This entry records calculated ionisation energy, surface energy, mean nearest-neighbour distance and minimum direct gap for 6 films that contain oxygen. All values were obtained with vdW-DF-C09 as implemented in SIESTA 5.4.2.

```
crystal       crystal structure    film  ionisation energy (eV)  surface energy (J/m²)  mean nearest-neighbour distance (Å)  minimum direct gap (eV)
LaCuSeO(100)             P4/nmm   6.0 Å                   3.452                    1.1                                 2.36                     1.28
LaYO3(010)               P2_1/m   5.6 Å                   3.737                    1.6                                 2.21                     3.03
MgZnO2(110)              P4/mmm   8.6 Å                   4.592                    1.2                                 2.12                     2.69
Lu2O3(0001)               P-3m1  11.4 Å                   6.493                    1.2                                 2.22                     3.70
NaClO3(001)              P2_1/m   6.2 Å                   6.631                    0.3                                 1.73                     4.98
LaTaO4(010)                P2/c  11.3 Å                   6.712                    0.9                                 1.99                     3.87
```

The highest ionisation energy in the table belongs to LaTaO4(010), at 6.712 eV. The lowest belongs to LaCuSeO(100), at 3.452 eV. In most cases, a crystal with a larger minimum direct gap also has a higher ionisation energy. The tendency does not hold for LaYO3(010) and MgZnO2(110). Although the minimum direct gap of LaYO3(010) is larger (3.03 eV, compared with 2.69 eV), its ionisation energy of 3.737 eV is lower than the 4.592 eV of MgZnO2(110).